**Change in volume per atom and distance to the site's neighbours across tellurium-doped crystals**

We calculate the change in volume per atom and distance to the site's neighbours of 7 tellurium-doped crystals with GFN1-xTB, running tblite 0.8.0, and collect the results in this table.

```
crystal      crystal structure                                                               defect  change in volume (%)  mean distance to neighbours (Å)
AgI                     I4/mmm  Te-doped, −0.8% biaxial strain in the (001) plane, cell of 32 atoms                 0.303                           2.8292
In5As4P                    R3m                                           Te-doped, cell of 30 atoms                 2.363                           2.8543
Al2Ga4SbAs5                 Pm                                           Te-doped, cell of 48 atoms                 0.887                           2.6406
InP                   wurtzite                                           Te-doped, cell of 36 atoms                 2.154                           2.8431
In4AsP3                  I-42m                                           Te-doped, cell of 32 atoms                 2.523                           2.8435
Al4Ga2As3P3                 Pm                                           Te-doped, cell of 24 atoms                 4.148                           2.6826
In4SbAs3                 P-43m                                           Te-doped, cell of 32 atoms                 0.896                           2.8539
```

The distance to the site's neighbours ranges from 2.6406 Å for Te-doped Al2Ga4SbAs5 to 2.8543 Å for Te-doped In5As4P. In these data, the change in volume per atom does not follow the distance to the site's neighbours in any clear way. The mean distance to the site's neighbours is 2.8487 Å among the 4 crystals that contain indium and 2.7175 Å among the others.